The table lists the electron affinity and minimum direct gap of 8 films that contain lead, calculated with TPSS in VASP. The crystal structures had been relaxed with PBEsol before these calculations.

| crystal | crystal structure | film | electron affinity (eV) | minimum direct gap (eV) |
|---|---|---|---|---|
| BaSnPbO4(001) | – | 13 Å, Pb at the surface | 2.670 | 2.920 |
| BaSn2PbS4(010) | – | 12 Å, Pb at the surface | 3.015 | 1.925 |
| CaPbTe2(11-20) | R-3m | 9.0 Å | 3.132 | 1.825 |
| PbS(001) | rock salt | 11.8 Å | 3.089 | 1.280 |
| Pb2SeS(11-20) | P3m1 | 8.4 Å | 3.506 | 1.120 |
| SnPbSeS(11-20) | R3m | 8.4 Å | 3.420 | 1.111 |
| PbTe(001) | rock salt | 16.1 Å | 3.621 | 0.886 |
| Pb3SeS2(10-10) | P-3m1 | 11.0 Å | 3.939 | 0.873 |

Where the electron affinity was larger, the minimum direct gap was usually smaller. CaPbTe2(11-20) (electron affinity 3.132 eV, minimum direct gap 1.825 eV) and PbS(001) (electron affinity 3.089 eV, minimum direct gap 1.280 eV) did not fit: the crystal with the larger electron affinity had the larger minimum direct gap.